The table below lists the minimum direct gap and ionisation energy of 8 films with (11-20) faces, calculated with optB86b-vdW in VASP. The crystal structures used in these calculations had previously been relaxed with r2SCAN.

```
crystal,crystal structure,film,minimum direct gap (eV),ionisation energy (eV)
CsLuS2(11-20),R-3m,7.9 Å,2.281,4.346
CaGaGeH(11-20),P3m1,10.4 Å,0.717,4.274
AlGa2As3(11-20),P3m1,10.0 Å,1.185,5.182
ScGaN2(11-20),P3m1,10.1 Å,1.820,4.514
SiGeSn(11-20),P3m1,"6.2 Å, H-capped",1.413,4.767
GeSn2Te2Se(11-20),P3m1,8.5 Å,0.911,4.878
InBP2(11-20),R3m,5.4 Å,0.399,4.384
AlGaPN(11-20),P3m1,8.7 Å,0.708,5.123
```

Of all entries, AlGa2As3(11-20) shows the highest ionisation energy and CaGaGeH(11-20) the lowest, with values of 5.182 eV and 4.274 eV. The values in the table reveal no clear connection between minimum direct gap and ionisation energy.